# Minimum optical phonon frequency and effective electron mass of crystals that contain chlorine

Using tblite, the minimum optical phonon frequency and effective electron mass were calculated at the GFN1-xTB level for 9 crystals that contain chlorine, and the values are summarised in the following table.

| crystal | min. optical phonon at Γ (cm⁻¹) | electron mass (mₑ) |
|---|---|---|
| CuCl (wurtzite) | 50.8 | 0.40 |
| Cu4Br3Cl (Pm-3m) | 49.8 | 0.25 |
| Cu3BrCl2 (Immm) | 67.1 | 0.27 |
| LiAg3Br2Cl2 (P4mm) | -70.2 | 0.66 |
| Ag3BrCl2 (Immm) | 29.4 | 0.70 |
| CuAg3Br2Cl2 (R-3m) | 39.2 | 0.55 |
| Cu5AuCl6 (R3) | 32.3 | 0.47 |
| CdAg6Cl8 (Fm-3m) | 21.4 | 0.76 |
| CuAgCl2 (P3m1) | 41.0 | 0.69 |

The largest effective electron mass in the table is that of CdAg6Cl8 (0.76 mₑ), and the smallest is that of Cu4Br3Cl (0.25 mₑ). Crystals with a higher minimum optical phonon frequency generally have a smaller effective electron mass.

The comparison of Ag3BrCl2 with LiAg3Br2Cl2 runs counter to this trend. Although Ag3BrCl2 has the higher minimum optical phonon frequency of the two (29.4 cm⁻¹ against -70.2 cm⁻¹), its effective electron mass is larger (0.70 mₑ against 0.66 mₑ). The 5 crystals that contain silver have a mean effective electron mass of 0.67 mₑ, compared with 0.35 mₑ for the remainder. A negative frequency in this table should be read as an imaginary one, and any such mode indicates that the structure is unstable in the form considered.